Using CP2K with PBE+D3, effective electron mass and volume per atom were calculated for 16 crystals that contain selenium. The table gives the results. Mean atomic mass follows from the chemical formula alone and is given for comparison.

```
crystal,electron mass (mₑ),mean atomic mass (u),volume per atom (Å³)
Mg4Te3Se (P-4m2),0.169,70,31.969
Al2TeSe (R3m),0.368,65,28.369
Ga2TeSe (P3m1),0.117,87,28.282
Zn4Te3Se (P-4m2),0.082,90,27.232
TeSe5 (C2),0.105,87,27.053
Sn2Se3S (P-3m1),0.320,84,25.964
GaInSeS (R3m),0.116,74,25.886
Zn2TeSe (P3m1),0.089,84,25.865
Zn2CdSe3 (P3m1),0.077,80,24.750
Ca5Se4O (I4/mmm),0.459,53,24.036
Zn4CdSe5 (I-4m2),0.086,77,24.028
Sn4SeS7 (P3m1),0.391,65,23.775
Zn4TeSe2S (P3m1),0.102,72,23.467
NaLuSeS (I4_1md),0.359,77,22.297
Na3Li5Se4 (P-43m),0.263,35,20.659
LiGaSeS (P2/m),0.514,47,17.788
```

In general, the mean atomic mass falls as the effective electron mass rises, with a few departures. Sn2Se3S and Zn4TeSe2S go against this: Sn2Se3S has the larger effective electron mass (0.320 mₑ against 0.102 mₑ), yet its mean atomic mass is higher, 84 u against 72 u. Here too the tendency breaks down. With 0.117 mₑ, Ga2TeSe has a larger effective electron mass than Zn4CdSe5 (0.086 mₑ). Its mean atomic mass of 87 u is nonetheless higher than the 77 u found for Zn4CdSe5. The 5 crystals that contain zinc have a mean effective electron mass of 0.087 mₑ. The others average 0.289 mₑ.